The table below lists the maximum atomic spin moment, minimum optical phonon frequency and maximum zone-centre phonon frequency without LO shift of 6 crystals of three elements, calculated with PBE in VASP.

| crystal | max. spin moment of an atom (μB) | min. optical phonon at Γ (cm⁻¹) | max. phonon at Γ, no LO shift (cm⁻¹) |
|---|---|---|---|
| HfVO4 (P-4m2) | 1.04 | −157 | 682.78 |
| Na2NiO2 (I4/mmm) | 1.28 | 112 | 794.53 |
| KMnS2 (C2/c) | 1.71 | 52 | 455.23 |
| MnTlNi2 (Heusler) | 3.66 | 136 | 197.39 |
| MnAg2Sn (Heusler) | 3.95 | 95 | 132.47 |
| MnCdTe2 (P3m1) | 4.30 | 32 | 176.00 |

- Of the crystals in the table, MnCdTe2 has the largest maximum atomic spin moment (4.30 μB) and HfVO4 the smallest (1.04 μB).
- On the whole, the maximum atomic spin moment is smaller where the maximum zone-centre phonon frequency without LO shift is higher, though the tendency is not strict.
- Comparing Na2NiO2 with HfVO4 gives a counterexample. The maximum zone-centre phonon frequency without LO shift is higher for Na2NiO2 (794.53 cm⁻¹ against 682.78 cm⁻¹), while the maximum atomic spin moment is larger (1.28 μB against 1.04 μB).

Any negative frequency in the phonon table corresponds to an imaginary frequency and signals that the structure, as currently arranged, is not stable.